Table of band gaps for crystals that contain nitrogen

The following table contains the band gaps of 8 crystals that contain nitrogen. These values were obtained by calculation with HSE06, run in VASP. Relaxation of the crystal structures had been carried out beforehand with r2SCAN. The mean atomic mass was determined from the chemical formula and not from the calculations.

| crystal | structure | mean atomic mass (u) | band gap (eV) |
|---|---|---|---|
| ZnMoN2 | P-6m2 | 47 | 0.0 |
| Ta2Nb2CN3 | Cm | 75 | 0.0 |
| LaN | P6_3/mmc | 76 | 1.3 |
| Al4CSN2 | I-42m | 23 | 1.8 |
| Al2GaIn3N6 | Cm | 46 | 2.0 |
| ScGaN2 | C2/m | 36 | 2.4 |
| Li5NCl2 | R-3m | 15 | 3.2 |
| AlGa3B2N6 | Cm | 28 | 4.1 |

Crystals with a larger band gap tended to have a lower mean atomic mass. One exception was ScGaN2, whose band gap of 2.4 eV was larger than the 1.8 eV of Al4CSN2, while its mean atomic mass, 36 u, was higher than that of Al4CSN2, 23 u. The 3 crystals that contain gallium had a mean band gap of 2.8 eV, compared with 1.3 eV for the others.